## Results for crystals of space group R-3: volume per atom and minimum direct gap

The following table contains the calculated volume per atom and minimum direct gap for 8 crystals of space group R-3. All values were obtained with PBE in VASP 6.6.1.

| crystal | volume per atom (Å³) | minimum direct gap (eV) |
|---|---|---|
| Na2Ca6BiSbO12 | 13.92 | 2.309 |
| In2O3 | 14.04 | 1.058 |
| ScGaO3 | 11.02 | 4.284 |
| Ba2TaSbO6 | 15.77 | 1.876 |
| La3YO6 | 17.66 | 3.868 |
| TaHO3 | 12.36 | 3.072 |
| La2ZrPbO6 | 16.78 | 2.767 |
| Ba2LaTaO6 | 16.58 | 3.753 |

Among these crystals, the minimum direct gap reached its maximum of 4.284 eV for ScGaO3 and its minimum of 1.058 eV for In2O3. A comparison of the volume per atom with the minimum direct gap revealed no systematic connection for these crystals. A mean minimum direct gap of 3.463 eV was found for the 3 crystals that contain lanthanum, against 2.520 eV for the others.